## Crystals of three elements: volume per atom and density

The volume per atom and density shown below were computed for 8 crystals of three elements using PBEsol in VASP. The column for mean atomic mass is derived from the chemical formula rather than from the calculations.

| crystal | volume per atom (Å³) | density (g/cm³) | mean atomic mass (u) |
|---|---|---|---|
| V2WN3 (P3) | 9.62 | 9.42 | 55 |
| InAsO4 (Cmmm) | 11.15 | 6.30 | 42 |
| MnAgF3 (cubic perovskite) | 13.50 | 5.41 | 44 |
| In4Ni3Ag (Im-3m) | 16.01 | 9.64 | 93 |
| In3Ni2Pd (Cmmm) | 17.86 | 8.81 | 95 |
| Zn3AsP (Pmm2) | 18.66 | 5.38 | 60 |
| Si4GeSn3 (Cm) | 25.32 | 4.44 | 68 |
| KLiS (half-Heusler) | 25.51 | 1.69 | 26 |

In most cases, a crystal with a larger volume per atom than another has a lower density. Among the departures from this tendency is In4Ni3Ag. Its volume per atom of 16.01 Å³ exceeds the 11.15 Å³ of InAsO4, whereas its density (9.64 g/cm³) is higher than the 6.30 g/cm³ found for InAsO4. The atoms of In4Ni3Ag are heavier on average than those of InAsO4, at 93 u against 42 u. Because density is mean atomic mass over volume per atom, this is why In4Ni3Ag is denser even though its volume per atom is larger. The volume per atom ranges from 9.62 Å³ for V2WN3 to 25.51 Å³ for KLiS.